# A table of aluminium vacancies and their maximum atomic spin moment, outward shift of the neighbours and maximum shift of a host atom

We calculated the maximum atomic spin moment, outward shift of the neighbours and maximum shift of a host atom of 11 aluminium vacancies. The method was PBEsol, and the program was VASP. The results fill the table below.

```
crystal     crystal structure                                                     defect  max. spin moment of an atom (μB)  mean outward shift of neighbours (Å)  max. shift of a host atom (Å)
AlCoNi                   P3m1                               Al vacancy, cell of 26 atoms                               1.4                                −0.027                           0.07
AlFeCo2               Heusler                               Al vacancy, cell of 31 atoms                               2.7                                −0.070                           0.07
AlN                  wurtzite                               Al vacancy, cell of 35 atoms                               0.4                                 0.189                           0.21
Al5NiW2                P4/mmm  Al vacancy (next to 6 Al, 2 Ni and 4 W), cell of 31 atoms                               0.0                                −0.057                           0.14
AlIn2N3                  P3m1                               Al vacancy, cell of 23 atoms                               0.5                                 0.350                           0.36
Al2Ga3InN6                 Cm                 Al vacancy (site 1 of 2), cell of 35 atoms                               0.4                                 0.296                           0.35
AlInCdO4                 Imma                               Al vacancy, cell of 27 atoms                               0.4                                 0.340                           0.38
AlGa2InO6                  R3                               Al vacancy, cell of 39 atoms                               0.3                                 0.191                           0.23
Al3GaIn2N6                 Cm                 Al vacancy (site 2 of 3), cell of 35 atoms                               0.4                                 0.287                           0.33
Al3InO6                    R3                 Al vacancy (site 1 of 3), cell of 39 atoms                               0.3                                 0.202                           0.42
BaLaAlO4                 I4mm                               Al vacancy, cell of 34 atoms                               0.4                                 0.200                           0.43
```

Group the crystals by whether they contain indium. The 6 that do have a mean maximum shift of a host atom of 0.34 Å. The others have 0.18 Å. In most cases, the crystal with the larger maximum shift of a host atom also has the larger outward shift of the neighbours. The tendency does not hold for the Al vacancy in BaLaAlO4 and the Al vacancy in AlIn2N3. With 0.43 Å against 0.36 Å, the Al vacancy in BaLaAlO4 has the larger maximum shift of a host atom, but with 0.200 Å against 0.350 Å, its outward shift of the neighbours is smaller.